Calculated density of states near the Fermi level and formation energy of crystals of space group Cm

Each of the 12 crystals of space group Cm in the table was calculated with PBE in VASP, and the columns give the resulting density of states near the Fermi level and formation energy.

| crystal | DOS within 0.2 eV of the Fermi level (states/eV per atom) | formation energy (eV/atom) |
|---|---|---|
| Si3Pb5C2 | 0.37 | 0.459 |
| SiGeC | 0.16 | 0.380 |
| Si5SnC2 | 0.09 | 0.307 |
| In3CuSn | 0.42 | 0.080 |
| Ni3Au2Sn2 | 0.65 | -0.097 |
| TaNb3Bi2As2 | 0.30 | -0.139 |
| CuAgGeSe3 | 0.16 | -0.219 |
| NbW2Si5Ge | 0.27 | -0.318 |
| Al5Cu3Rh2 | 0.35 | -0.499 |
| Al2Ga2PN3 | 0.03 | -0.569 |
| MnFeAs2O6 | 0.32 | -1.247 |
| Zr3HfC2N2 | 0.26 | -1.405 |

The formation energy ranges from -1.405 eV/atom for Zr3HfC2N2 to 0.459 eV/atom for Si3Pb5C2. Sorting by density of states near the Fermi level gives no clear order in formation energy.

Whether each of these crystals can be made is not shown by calculations of this kind. Some of them exist only on paper.